# Calculated distance to the site's neighbours, density of states near the Fermi level and change in volume per atom for point defects in crystals that contain tantalum

Below are distance to the site's neighbours, density of states near the Fermi level and change in volume per atom of 11 point defects in crystals that contain tantalum. All values come from PBEsol calculations run in Quantum ESPRESSO 7.5.

```
crystal     crystal structure                      defect  mean distance to neighbours (Å)  DOS within 0.4 eV of the Fermi level (states/eV per atom)  change in volume (%)
TaNb4N5                 P-6m2                      25% Bi                           2.7031                                                        0.3                 10.50
TaNb2N3                P2_1/m                     16.7% F                           2.4606                                                        0.4                  7.21
TaNbCN                   Pmm2                       25% P                           2.4627                                                        0.4                  6.67
TiTaMo2               Heusler  Hf-doped, cell of 32 atoms                           2.7822                                                        1.1                  0.92
TiTa2Nb2N5               C2/m                       20% O                           2.2892                                                        0.4                  0.89
TaWN2                    Pmm2                     8.33% O                           2.2325                                                        0.4                  0.25
TiTa2Co9               P4/mmm                    11.1% Ni                           2.5052                                                        1.0                  0.23
TaNbN2                   Pmm2                     6.25% O                           2.2416                                                        0.1                  0.11
Ta2NbC3                I4/mmm   N-doped, cell of 30 atoms                           2.2519                                                        0.3                 -0.25
TaW2Mo2C5                P3m1   V-doped, cell of 40 atoms                           2.1658                                                        0.3                 -0.57
TaNbC                    P3m1                     16.7% V                           2.0745                                                        0.4                 -1.76
```

The change in volume per atom ranges from -1.76 % for TaNbC with 16.7% V to 10.50 % for TaNb4N5 with 25% Bi. Where the distance to the site's neighbours is larger, the change in volume per atom is larger in most cases.

The comparison between Hf-doped TiTaMo2 and TaNb2N3 with 16.7% F breaks the pattern. The distance to the site's neighbours is 2.7822 Å for Hf-doped TiTaMo2 and 2.4606 Å for TaNb2N3 with 16.7% F, but the change in volume per atom of Hf-doped TiTaMo2, 0.92 %, is smaller than the 7.21 % found for TaNb2N3 with 16.7% F. TiTa2Nb2N5 with 20% O and TiTa2Co9 with 11.1% Ni give one more exception. Although the distance to the site's neighbours of TiTa2Co9 with 11.1% Ni is larger (2.5052 Å compared with 2.2892 Å), the change in volume per atom of TiTa2Co9 with 11.1% Ni is smaller: 0.23 % compared with 0.89 % for TiTa2Nb2N5 with 20% O. Mean change in volume per atom: 4.27 % for the 6 crystals that contain nitrogen, -0.29 % for the rest.